The table below lists the volume per atom and density of 12 crystals that contain niobium, which I calculated with LAK in VASP. The column with the mean atomic mass needs no calculation, since the formula already fixes it. Whether all of these crystals can actually be made is not something these calculations reveal, and some are known only on paper.

\begin{tabular}{lrrrr}
\hline
crystal & structure & volume per atom (Å³) & density (g/cm³) & mean atomic mass (u) \\
\hline
NbW7 & P-4m2 & 16.68 & 17.17 & 172 \\
Hf2NbCN2 & Imm2 & 11.81 & 11.48 & 82 \\
TaNb2Sb & Ama2 & 19.27 & 10.53 & 122 \\
TaNb2N3 & I4/mmm & 11.10 & 10.20 & 68 \\
TaNbAs2 & Pc & 18.05 & 9.74 & 106 \\
TiTaNbN3 & Imm2 & 10.63 & 9.47 & 61 \\
Nb12AlAgPt2 & P2/m & 18.42 & 9.24 & 102 \\
Nb2N & P-31m & 13.88 & 7.97 & 67 \\
Ba2NbInO6 & Fm-3m & 14.90 & 6.44 & 58 \\
NbBiO4 & I4\_1/amd & 16.19 & 6.26 & 61 \\
Zr2NbO6 & Immm & 11.17 & 6.13 & 41 \\
NbAlO4 & C2/m & 11.91 & 4.27 & 31 \\
\hline
\end{tabular}

At one end of the range in density stands NbW7 with 17.17 g/cm³, at the other NbAlO4 with 4.27 g/cm³. As a rough rule, the higher the mean atomic mass, the higher the density, with some exceptions.

Compare TaNbAs2 and Hf2NbCN2. The mean atomic mass is 106 u for TaNbAs2 and 82 u for Hf2NbCN2, the density 9.74 g/cm³ and 11.48 g/cm³. Here the crystal with the higher mean atomic mass has the lower density, contrary to the trend. For TaNbAs2 the mean atomic mass is larger than for Hf2NbCN2, yet the density is lower. I attribute this to the larger volume per atom of TaNbAs2: 18.05 Å³, compared with 11.81 Å³. If I average the density over the 4 crystals that contain oxygen, I get 5.78 g/cm³. For the rest the mean is 10.72 g/cm³.